**Change in volume per atom and distance to the site's neighbours calculated for point defects in crystals that contain gallium**

In this example, 8 point defects in crystals that contain gallium are compared. Their change in volume per atom and distance to the site's neighbours were calculated with PBEsol, using VASP 6.6.1.

| crystal | crystal structure | defect | change in volume (%) | mean distance to neighbours (Å) |
|---|---|---|---|---|
| Al2GaSb3 | P3m1 | Si-doped, cell of 24 atoms | −2.204 | 2.44 |
| Al2Ga3InSb6 | P3m1 | Zn-doped, cell of 36 atoms | −0.796 | 2.62 |
| AlGaIn2Sb4 | Pmm2 | Zn-doped, cell of 32 atoms | −0.427 | 2.63 |
| Ga2AsP | Cm | 12.5% Si | −0.263 | 2.38 |
| Al2GaP3 | P3m1 | 25% Ge | 0.100 | 2.39 |
| Ga8As7P | Pm | 12.5% Ge | 1.260 | 2.49 |
| AlGa2PN2 | Cm | 12.5% Hg | 2.030 | 2.30 |
| LuGaO3 | P3m1 | 14.3% Zr, −3.6% biaxial strain in the (0001) plane | 3.799 | 2.09 |

The smallest change in volume per atom in this set, −2.204 %, belongs to Si-doped Al2GaSb3, and the largest change in volume per atom, 3.799 %, belongs to LuGaO3 with 14.3% Zr. As a rule, crystals with a larger distance to the site's neighbours are seen to have a smaller change in volume per atom, although there are exceptions. Not all crystals follow the trend, as Zn-doped AlGaIn2Sb4 and Si-doped Al2GaSb3 show. The distance to the site's neighbours is larger for Zn-doped AlGaIn2Sb4 (2.63 Å versus 2.44 Å), but the change in volume per atom of Zn-doped AlGaIn2Sb4, −0.427 %, is larger than that of Si-doped Al2GaSb3, −2.204 %. A further exception is found for Ga8As7P with 12.5% Ge and Ga2AsP with 12.5% Si. The larger distance to the site's neighbours is held by Ga8As7P with 12.5% Ge (2.49 Å against 2.38 Å), yet its change in volume per atom is larger: 1.260 % compared with −0.263 % for Ga2AsP with 12.5% Si. The 3 crystals that contain antimony have a mean change in volume per atom of −1.142 %. For the others, a mean of 1.385 % is found.